**Calculated band gap and mean nearest-neighbour distance for films with (10-10) faces that contain sulfur**

This table gathers the band gap and mean nearest-neighbour distance of 14 films with (10-10) faces that contain sulfur, all computed at the PBE level with GPAW 26.7.0.

| crystal | crystal structure | film | band gap (eV) | mean nearest-neighbour distance (Å) |
|---|---|---|---|---|
| ZnS(10-10) | P6_3mc | 4.4 Å | 0.722 | 2.20 |
| ZnPbSeS(10-10) | P6_3mc | 10.2 Å | 1.293 | 2.52 |
| CaMgS2(10-10) | R-3m | 4.5 Å | 2.255 | 2.57 |
| Sn2PbS3(10-10) | P-3m1 | 7.2 Å | 0.555 | 2.67 |
| Mg3Cd3Te2SeS3(10-10) | P31m | 19.5 Å | 1.501 | 2.54 |
| Hf3As2S3(10-10) | P-62m | 12.4 Å | 0.000 | 2.49 |
| Ge2TeS(10-10) | – | 7 Å, S at the surface | 0.161 | 2.70 |
| TiCrS2(10-10) | P-3m1 | 5.9 Å | 0.000 | 2.40 |
| NaNbS2(10-10) | P6_3/mmc | 11.8 Å | 0.000 | 2.55 |
| Pt3Te4S2(10-10) | – | 10 Å, S at the surface | 0.000 | 2.56 |
| BaTaS3(10-10) | P6_3/mmc | 12.0 Å | 0.000 | 2.64 |
| PbS(10-10) | P6_3mc | 14.2 Å | 0.616 | 2.81 |
| Mg3Te2S(10-10) | – | 12 Å, S at the surface | 2.317 | 2.61 |
| Pt2Te3S(10-10) | – | 14 Å, S at the surface | 0.000 | 2.61 |

No consistent connection between mean nearest-neighbour distance and band gap can be read from these values. Those 3 crystals that contain magnesium average 2.024 eV in band gap, while the remaining ones average 0.304 eV. A close match in mean nearest-neighbour distance does not guarantee a close match in band gap. CaMgS2(10-10) and NaNbS2(10-10) lie at 2.57 Å and 2.55 Å in the one, yet at 2.255 eV and 0.000 eV in the other.